All formation energy, density of states near the Fermi level and minimum optical phonon frequency values for the 17 crystals that contain titanium below were calculated in CP2K at the LDA level.

| crystal | formation energy (eV/atom) | DOS within 0.2 eV of the Fermi level (states/eV per atom) | min. optical phonon at Γ (cm⁻¹) |
|---|---|---|---|
| Ti2N (rutile) | −1.70 | 0.47 | 80.3 |
| Ti2SeS3 (P3m1) | −1.46 | 0.24 | 43.8 |
| TiGa (P4/mmm) | −0.56 | 0.67 | 201.6 |
| TiVB2 (P4/mmm) | −0.42 | 0.37 | 248.1 |
| TiTe2 (CdI2 type) | −0.76 | 0.46 | 103.4 |
| Ti2As3P2Cl3 (Cm) | −0.69 | 0.59 | −46.4 |
| ZrTiSi2 (P2_1/m) | −0.89 | 0.29 | 161.5 |
| TiVSi2 (P4/mmm) | −0.25 | 0.72 | 115.2 |
| Ti3InC (Pm-3m) | −0.66 | 0.67 | 170.5 |
| TiS2 (CdI2 type) | −1.55 | 0.21 | 197.2 |
| TiSnSe2S2 (P2/m) | −0.81 | 0.26 | 48.9 |
| ZrTi2N (Cmmm) | −1.27 | 0.45 | 181.8 |
| TiVGe2 (P4/mmm) | −0.24 | 0.80 | 88.4 |
| TiSi (Pnma) | −0.84 | 0.29 | 173.1 |
| Ti2InAg (P4mm) | −0.09 | 1.00 | 121.2 |
| TiMoS4 (Cm) | −1.19 | 0.58 | 146.0 |
| Ti2Se3S (P3m1) | −1.27 | 0.30 | 36.7 |

Of all the crystals in the table, Ti2InAg shows the highest formation energy (−0.09 eV/atom) and Ti2N the lowest (−1.70 eV/atom). In general, a higher formation energy goes along with a higher density of states near the Fermi level in this set. TiSnSe2S2 and Ti2N go against this: TiSnSe2S2 has the higher formation energy of the two (−0.81 eV/atom against −1.70 eV/atom), yet its density of states near the Fermi level is lower (0.26 states/eV per atom against 0.47 states/eV per atom). Any phonon frequency below zero in this table is an imaginary one, and it follows that the structure in question is not stable in its present form.